Gallium interstitials: maximum gap near the Fermi level and maximum shift of a host atom

Below are 7 gallium interstitials with their maximum gap near the Fermi level and maximum shift of a host atom. All values come from r2SCAN calculations run in VASP 6.6.1.

| crystal | crystal structure | defect | max. gap near the Fermi level (eV) | max. shift of a host atom (Å) |
|---|---|---|---|---|
| Al2GaAs3 | P3m1 | Ga interstitial, cell of 25 atoms | 0.75 | 0.185 |
| Ga2SbAs | P-4m2 | Ga interstitial, cell of 33 atoms | 0.30 | 0.151 |
| Ga4InN5 | I-4 | Ga interstitial, cell of 31 atoms | 0.66 | 1.185 |
| GaAlAs2 | Cm | Ga interstitial, cell of 25 atoms | 0.61 | 0.174 |
| Ga6SbAs5 | P31m | Ga interstitial, cell of 37 atoms | 0.51 | 0.119 |
| Al4GaInAs6 | C222 | Ga interstitial, cell of 25 atoms | 0.72 | 2.349 |
| Al4GaAsP4 | Cm | Ga interstitial, cell of 31 atoms | 1.25 | 0.240 |

The largest maximum gap near the Fermi level in the table belongs to the Ga interstitial in Al4GaAsP4 (1.25 eV), the smallest to the Ga interstitial in Ga2SbAs (0.30 eV). The maximum gap near the Fermi level mostly follows the maximum shift of a host atom. A crystal whose maximum shift of a host atom is larger usually also has a larger maximum gap near the Fermi level. The Ga interstitial in Ga4InN5 and the Ga interstitial in Al2GaAs3 break the pattern. The Ga interstitial in Ga4InN5 has the larger maximum shift of a host atom, 1.185 Å to 0.185 Å, but its maximum gap near the Fermi level is smaller, 0.66 eV to 0.75 eV. Crystals that contain aluminium (4 of them) average 0.83 eV in maximum gap near the Fermi level, compared with 0.49 eV for the remaining entries.